Crystals of three elements: Poisson's ratio, Young's modulus, density and formation energy

For 11 crystals of three elements I have put together the Poisson's ratio, Young's modulus, density and formation energy below. None of these numbers are measured. They come from SevenNet-l3i5 calculations run in SevenNet.

| crystal | Poisson's ratio | Young's modulus (GPa) | density (g/cm³) | formation energy (eV/atom) |
|---|---|---|---|---|
| CoRuSi4 (R-3m) | 0.436 | 60.85 | 5.4 | −0.43 |
| Ni8Si7Ge (R3) | 0.421 | 82.04 | 6.6 | −0.40 |
| MnBe3Se4 (P-43m) | 0.297 | 83.86 | 4.2 | −0.68 |
| HfPtSi (half-Heusler) | 0.392 | 95.74 | 11.8 | −1.01 |
| SrHfCu10 (P6/mmm) | 0.351 | 97.71 | 8.4 | −0.03 |
| PtIrSi (half-Heusler) | 0.406 | 131.28 | 14.9 | −0.64 |
| ScTaFe2 (Heusler) | 0.371 | 134.97 | 9.6 | −0.25 |
| HfTiC2 (P3m1) | 0.340 | 176.72 | 7.6 | −0.67 |
| Co5CuRu (P-6m2) | 0.339 | 190.92 | 9.3 | 0.06 |
| AlGa3O6 (R3) | 0.300 | 245.64 | 5.7 | −2.11 |
| HfTi4N5 (R-3m) | 0.290 | 348.40 | 7.3 | −1.76 |

As a rough guide, the crystals whose Young's modulus is higher are mostly the ones whose Poisson's ratio is lower. Compare ScTaFe2 with MnBe3Se4: the Young's modulus is 134.97 GPa for ScTaFe2 and 83.86 GPa for MnBe3Se4, so ScTaFe2 has the higher Young's modulus. Even so, its Poisson's ratio of 0.371 is higher than the 0.297 of MnBe3Se4.